# Computed ionisation energy and electron affinity for films with (10-10) faces

For 9 films with (10-10) faces, the ionisation energy and electron affinity were calculated with PBEsol using GPAW 26.7.0, and the results are collected in the table below. Structural relaxation had been carried out beforehand with PBE, and the resulting structures were used without further change.

```
crystal          crystal structure             film  ionisation energy (eV)  electron affinity (eV)
CsTlI2(10-10)                P-3m1           13.5 Å                    5.57                   2.752
AlN(10-10)                wurtzite           13.5 Å                    5.71                   3.021
SiGe(10-10)               wurtzite  3.4 Å, H-capped                    4.80                   3.123
MgTe(10-10)               wurtzite           16.0 Å                    5.95                   3.681
GaAs(10-10)               wurtzite           10.5 Å                    4.97                   4.084
ZnSe(10-10)               wurtzite           14.0 Å                    5.76                   4.262
CdTe(10-10)               wurtzite           16.2 Å                    5.37                   4.314
Al5GaAs6(10-10)               P31m            6.1 Å                    5.46                   4.571
CdSe(10-10)               wurtzite           15.2 Å                    5.74                   4.808
```

For the crystals considered here, the ionisation energy and the electron affinity vary largely independently of each other.